Results for crystals that contain palladium: net spin moment per atom and density of states near the Fermi level

With LDA (VWN) in FLEUR, the net spin moment per atom and density of states near the Fermi level were calculated for 12 crystals that contain palladium, and the table collects the results. Before these calculations, the structures were relaxed with PBE. The column of mean atomic mass is derived from the formula rather than calculated. Such calculations leave open whether each crystal here can actually be made, and a few are known only on paper.

```
crystal	net moment per atom (μB)	mean atomic mass (u)	DOS within 0.2 eV of the Fermi level (states/eV per atom)
Fe3Pd (Cu3Au type)	2.1	68.49	1.2
Co6Pd (C2/m)	1.5	65.72	1.2
NiPd (R-3m)	0.5	82.56	1.7
Co2Pd (CdI2 type)	1.2	74.76	0.9
FeCo2Pd (P4mm)	1.6	70.03	0.9
Fe2CoNi4Pd (C2/m)	1.3	63.98	0.8
FeNi3Pd3Pt (P-4m2)	0.8	93.28	1.3
Ni3Pd (P4/mmm)	0.5	70.62	1.8
Mn2ZnPd (P4/mmm)	1.9	70.42	0.7
CoAgPdPt (Pmmm)	0.6	117.08	1.6
Ni5Pd (P-6m2)	0.6	66.65	2.1
CoNiPd2 (P4/mmm)	0.8	82.62	1.6
```

The mean net spin moment per atom is 0.8 μB for the 6 crystals that contain nickel and 1.5 μB for all others. Where the density of states near the Fermi level is higher, the net spin moment per atom is mostly smaller. A counterexample is Fe3Pd, whose density of states near the Fermi level of 1.2 states/eV per atom is higher than the 0.8 states/eV per atom of Fe2CoNi4Pd, while its net spin moment per atom, 2.1 μB, is larger than the 1.3 μB found for Fe2CoNi4Pd.